# Computed band gap on the k-point mesh and maximum atomic spin moment for crystals of space group R-3 that contain oxygen

In VASP 6.6.1, with PBE+U, the band gap on the k-point mesh and maximum atomic spin moment were calculated for 17 crystals of space group R-3 that contain oxygen, and the table reports the results. A gap below 0.1 eV counts as zero. The column of mean atomic mass needs no calculation, since it follows from the formula.

| crystal | gap on the k-point mesh (eV) | max. spin moment of an atom (μB) | mean atomic mass (u) |
|---|---|---|---|
| Cr6MoO12 | 1.40 | 3.0 | 32 |
| BaCr4Cu3O12 | 0.00 | 2.8 | 36 |
| MgMnC2O6 | 4.08 | 4.7 | 20 |
| NaMn8O13 | 0.00 | 4.0 | 30 |
| LuCo6AgO8 | 0.88 | 2.6 | 48 |
| Mn3CdO7 | 1.56 | 3.2 | 35 |
| BaV2Mn2O8 | 2.68 | 4.6 | 37 |
| Gd3InO6 | 3.27 | 6.8 | 68 |
| KV3Cr4O12 | 0.00 | 3.1 | 30 |
| MnCdC2O6 | 2.88 | 4.7 | 29 |
| CaMn2As2O8 | 2.48 | 4.7 | 33 |
| LiV4Fe3O12 | 0.65 | 3.7 | 29 |
| SrV2Mn2O8 | 2.70 | 4.6 | 33 |
| Cr6ReO12 | 0.37 | 3.0 | 36 |
| Mn3NiO7 | 1.67 | 3.2 | 30 |
| Ni6MoO12 | 0.00 | 1.5 | 34 |
| BaV4Pb3O12 | 1.04 | 1.0 | 58 |

Taken over the whole table, a larger maximum atomic spin moment is mostly found together with a larger band gap on the k-point mesh. An exception is Cr6MoO12 against NaMn8O13: Cr6MoO12 has the larger band gap on the k-point mesh of the two (1.40 eV against 0.00 eV), yet its maximum atomic spin moment of 3.0 μB is smaller than that of NaMn8O13 (4.0 μB). At 6.8 μB, the maximum atomic spin moment of Gd3InO6 is the largest in the set. That of BaV4Pb3O12, 1.0 μB, is the smallest.